**Calculated change in volume per atom and distance to the site's neighbours of point defects in crystals that contain phosphorus**

The following entries cover 11 point defects in crystals that contain phosphorus. Their change in volume per atom and distance to the site's neighbours are calculated values, obtained with SevenNet-l3i5 in SevenNet 0.13.0.

```
crystal,crystal structure,defect,change in volume (%),mean distance to neighbours (Å)
AlGa4P5,Imm2,10% C,-5.8,2.05
AlGaInBP4,Pm,"Cd-doped, cell of 32 atoms",-3.6,2.52
AlInP2,P-4m2,"Si-doped, cell of 32 atoms",-0.7,2.32
Al2In2AsP3,R3m,"Zn-doped, cell of 32 atoms",-0.2,2.46
Al3GaAs3P,R3m,"Zn-doped, cell of 32 atoms",-0.1,2.44
InP,wurtzite,"Cd-doped, cell of 36 atoms",0.0,2.58
AlIn2AsP2,P3m1,"Ge-doped, cell of 24 atoms",0.1,2.61
Al4In3As2P5,Cm,"Ge-doped, cell of 28 atoms",0.3,2.58
Al3Ga3As4P2,P3m1,8.33% Mg,0.7,2.53
ZrZnP,P-62m,"As-doped, cell of 27 atoms",1.3,2.81
AlGaPN,P3m1,25% Pb,11.0,2.58
```

Crystals with a larger distance to the site's neighbours tend to have a larger change in volume per atom as well, although the relation is not strict. One exception is Cd-doped AlGaInBP4: its distance to the site's neighbours of 2.52 Å is larger than the 2.44 Å of Zn-doped Al3GaAs3P, but its change in volume per atom, -3.6 %, is smaller than that of Zn-doped Al3GaAs3P, -0.1 %.